### Comparison of manganese-doped crystals that contain zinc by calculated change in volume per atom, distance to the site's neighbours and substitution energy

The change in volume per atom, distance to the site's neighbours and substitution energy of 8 manganese-doped crystals that contain zinc are listed in the table below. All values were calculated with PBEsol in VASP 6.6.1.

| crystal | crystal structure | defect | change in volume (%) | mean distance to neighbours (Å) | substitution energy (eV) |
|---|---|---|---|---|---|
| MgZnO2 | P3m1 | Mn-doped, +3% biaxial strain in the (0001) plane, cell of 36 atoms | 0.4 | 2.040 | 0.46 |
| ZnAl4Ni | I422 | Mn-doped, cell of 24 atoms | 0.3 | 2.534 | 1.03 |
| Cu2ZnSnSe4 | I-42m | Mn-doped, cell of 32 atoms | 1.6 | 2.471 | 0.33 |
| MgZn4CdO6 | Pmm2 | Mn-doped, cell of 24 atoms | 0.6 | 2.004 | 0.38 |
| HfZn2 | cubic Laves | Mn-doped, cell of 24 atoms | −2.8 | 2.952 | 0.99 |
| Li6ZnCd | R-3m | Mn-doped, cell of 32 atoms | −1.5 | 2.904 | 1.02 |
| ZnGa2O4 | spinel | Mn-doped, cell of 28 atoms | 0.8 | 2.009 | 0.50 |
| ZnCu2GeTe4 | I-42m | Mn-doped, cell of 32 atoms | 1.4 | 2.626 | 0.64 |

The distance to the site's neighbours is largest for Mn-doped HfZn2 (2.952 Å) and smallest for Mn-doped MgZn4CdO6 (2.004 Å). A broad positive relation between substitution energy and distance to the site's neighbours is seen: the crystals with a higher substitution energy mostly show a larger distance to the site's neighbours.

An exception to this tendency is provided by Mn-doped ZnAl4Ni and Mn-doped HfZn2: Mn-doped ZnAl4Ni has the higher substitution energy of the two (1.03 eV against 0.99 eV), yet its distance to the site's neighbours (2.534 Å) is smaller than that of Mn-doped HfZn2 (2.952 Å). A mean distance to the site's neighbours of 2.018 Å is obtained for the 3 crystals that contain oxygen, and one of 2.697 Å for the rest. All defects considered are neutral. Their energies are given for atoms exchanged with the pure elements.